### Results for crystals that contain silicon: formation energy and volume per atom

The table below lists the formation energy and volume per atom of 7 crystals that contain silicon, calculated with PBE in VASP. Keep in mind that the mean atomic mass is given by the formula. It is not an output of the calculations.

| crystal | formation energy (eV/atom) | volume per atom (Å³) | mean atomic mass (u) |
|---|---|---|---|
| ZrTaSi2 (Amm2) | -0.38 | 16.93 | 82.09 |
| Si4GeSnAs8 (Pm) | 0.17 | 25.80 | 64.50 |
| CoPtSi4 (R-3m) | -0.46 | 14.49 | 61.06 |
| Co3RhSi4 (R3) | -0.63 | 11.51 | 49.01 |
| Ni4Si2P (Pnma) | -0.38 | 11.54 | 45.99 |
| K2SiO3 (C2/c) | -2.12 | 18.94 | 25.71 |
| Si3GeO8 (P321) | -2.49 | 16.66 | 23.74 |

The highest formation energy in the table belongs to Si4GeSnAs8 and the lowest formation energy to Si3GeO8. If you compare the formation energy and the mean atomic mass column, you will see that a higher formation energy mostly goes with a higher mean atomic mass. One exception is Ni4Si2P, whose formation energy of -0.38 eV/atom is higher than the -0.46 eV/atom of CoPtSi4, whilst its mean atomic mass, 45.99 u, is lower than 61.06 u.